Distance to the site's neighbours, maximum gap near the Fermi level and change in volume per atom of point defects in crystals that contain hafnium

The data cover 16 point defects in crystals that contain hafnium. For each one the table gives the distance to the site's neighbours, maximum gap near the Fermi level and change in volume per atom. We calculated them with PBE, using the unnamed plane-wave code.

\begin{tabular}{lrrrrr}
\hline
crystal & crystal structure & defect & mean distance to neighbours (Å) & max. gap near the Fermi level (eV) & change in volume (\%) \\
\hline
Ba2HfTiO6 & Amm2 & F-doped, cell of 40 atoms & 2.25 & 2.5 & -0.43 \\
Zr4HfO10 & I4/m & Y-doped, cell of 60 atoms & 2.32 & 3.4 & 0.92 \\
ZrHf3O8 & P2/m & N-doped, cell of 24 atoms & 2.17 & 2.4 & 0.84 \\
ZrHfTi2O8 & Pmm2 & F-doped, cell of 24 atoms & 2.25 & 2.5 & 1.16 \\
HfTiPb2O6 & P4mm & Ga-doped, cell of 30 atoms & 2.62 & 1.1 & -0.43 \\
HfSi2N4 & Cc & 4.17\% O & 1.75 & 1.7 & 0.31 \\
HfO2 & Pca2\_1 & P-doped, cell of 24 atoms & 2.47 & 1.8 & 4.01 \\
Ba3HfTi2O9 & Pmm2 & Pb-doped, cell of 30 atoms & 2.95 & 2.3 & -0.06 \\
Ba2ZrHfO6 & P4/mmm & Cd-doped, cell of 40 atoms & 2.93 & 2.4 & -0.17 \\
Zr3HfO8 & Pmm2 & 3.12\% F & 2.21 & 4.2 & 0.26 \\
HfC & P6\_3mc & P-doped, cell of 32 atoms & 2.47 & 0.6 & 2.57 \\
HfPtSe2S2 & Imm2 & Ta-doped, cell of 24 atoms & 2.56 & 0.2 & -2.08 \\
HfSn3O8 & C2/m & 12.5\% N & 2.14 & 0.9 & 1.87 \\
HfGe5N8 & Pm & O-doped, cell of 28 atoms & 1.96 & 1.0 & 1.50 \\
HfSiC2 & P3m1 & Ga-doped, cell of 32 atoms & 2.09 & 0.9 & 1.15 \\
HfZn2SnO6 & R3 & Sb-doped, cell of 40 atoms & 2.14 & 1.9 & 0.88 \\
\hline
\end{tabular}

The largest maximum gap near the Fermi level belongs to Zr3HfO8 with 3.12% F (4.2 eV). The smallest maximum gap near the Fermi level belongs to Ta-doped HfPtSe2S2 (0.2 eV). The change in volume per atom does not follow the maximum gap near the Fermi level in any clear way in these data. For the 5 crystals that contain zirconium, the maximum gap near the Fermi level averages 3.0 eV. For the remaining crystals it averages 1.4 eV.